What follows is a table of 11 crystals of two elements. The volume per atom and minimum direct gap given for each were calculated in GPAW 26.7.0 with RPBE.

| crystal | structure | volume per atom (Å³) | minimum direct gap (eV) |
|---|---|---|---|
| YF3 | ReO3 type | 21.4 | 7.6 |
| CO2 | P3_121 | 7.6 | 6.2 |
| Y2O3 | R-3c | 15.0 | 4.8 |
| ZrO2 | P4_2/nmc | 11.8 | 4.2 |
| Be2C | antifluorite | 7.0 | 4.1 |
| AlH3 | Pnnm | 10.0 | 3.5 |
| TiO2 | Fd-3m | 25.2 | 3.2 |
| SnO2 | I4_1/amd | 14.4 | 1.6 |
| ZnTe | zinc blende | 30.5 | 1.1 |
| SnO2 | Pa-3 | 11.7 | 0.6 |
| GaP | Pa-3 | 20.0 | 0.2 |

If one sorts the table by volume per atom, the minimum direct gap shows no clear pattern along the list.

With RPBE, one should expect volumes a little above the measured values and, correspondingly, densities a little too low.